Formation energy and volume per atom of crystals of two elements

Below are 8 crystals of two elements with their formation energy and volume per atom. All values were calculated with PBE+SOC using the unnamed code.

| crystal | structure | formation energy (eV/atom) | volume per atom (Å³) |
|---|---|---|---|
| TiGe | I-4m2 | -0.304 | 17.3 |
| TaMo | Cmmm | -0.101 | 16.9 |
| BaCu | P6_3/mmc | -0.084 | 36.1 |
| MoN | rock salt | -0.001 | 10.2 |
| BaCu | CsCl type | 0.060 | 30.8 |
| GaGe | I-4m2 | 0.141 | 19.2 |
| TaGe | I-4m2 | 0.289 | 18.1 |
| SiGe | I-4m2 | 0.320 | 17.2 |

The volume per atom of BaCu (P6_3/mmc) is the largest in the table, at 36.1 Å³, and that of MoN the smallest, at 10.2 Å³. Sorting by formation energy does not bring the volume per atom into any clear order.